# Crystals that contain oxygen: maximum zone-centre phonon frequency without LO shift, effective hole mass and electronic permittivity

Given: the maximum zone-centre phonon frequency without LO shift, effective hole mass and electronic permittivity of 8 crystals that contain oxygen, as calculated with r2SCAN+D4 in the unnamed plane-wave code.

```
crystal	structure	max. phonon at Γ, no LO shift (cm⁻¹)	hole mass (mₑ)	electronic relative permittivity
BaSrO4	Cmmm	930.98	2.63	3.2
MgGaInO4	Imma	653.42	1.37	3.6
Mg2ZnO3	P-3m1	640.00	1.11	3.4
SrZn2O3	Immm	592.59	1.04	4.1
Ca2MgO3	P-3m1	574.45	0.94	3.5
SrCa2O3	Immm	544.20	1.24	3.5
MgO	wurtzite	542.35	1.08	2.8
Ca2ZnO3	P-3m1	538.17	0.92	3.9
```

- Crystals with a larger effective hole mass mostly have a higher maximum zone-centre phonon frequency without LO shift.
- SrCa2O3 and SrZn2O3 go against it. Although the effective hole mass of SrCa2O3 (1.24 mₑ) is larger than that of SrZn2O3 (1.04 mₑ), its maximum zone-centre phonon frequency without LO shift (544.20 cm⁻¹) is lower than the 592.59 cm⁻¹ of SrZn2O3.
- Of these, BaSrO4 has the highest maximum zone-centre phonon frequency without LO shift (930.98 cm⁻¹) and Ca2ZnO3 the lowest maximum zone-centre phonon frequency without LO shift (538.17 cm⁻¹).